Consider 6 point defects in crystals that contain arsenic. For each of them, maximum atomic spin moment, density of states near the Fermi level and distance to the site's neighbours were calculated with PBEsol, using VASP, and the results are collected in the table.

```
crystal     crystal structure                      defect  max. spin moment of an atom (μB)  DOS within 0.4 eV of the Fermi level (states/eV per atom)  mean distance to neighbours (Å)
FeOsSb3As                  Pm                     8.33% P                               0.4                                                        0.4                             2.64
LiFeAs                 P4/nmm  In-doped, cell of 24 atoms                               0.0                                                        0.6                             2.77
V2Al3As3                  R32                    16.7% Mg                               1.3                                                        0.6                             2.93
Mn3Ni3AsP2                P-6                      25% Bi                               2.5                                                        0.7                             2.62
CsFe2SiAs                I4mm  Rb-doped, cell of 25 atoms                               1.4                                                        0.8                             3.58
Fe2As                  P4/nmm  Zn-doped, cell of 24 atoms                               2.0                                                        1.0                             2.53
```

If the rows are compared pairwise, the one with the larger maximum atomic spin moment usually also has the higher density of states near the Fermi level. Compare FeOsSb3As with 8.33% P with In-doped LiFeAs. With 0.4 μB against 0.0 μB, FeOsSb3As with 8.33% P has the larger maximum atomic spin moment, and still its density of states near the Fermi level is lower: 0.4 states/eV per atom against 0.6 states/eV per atom.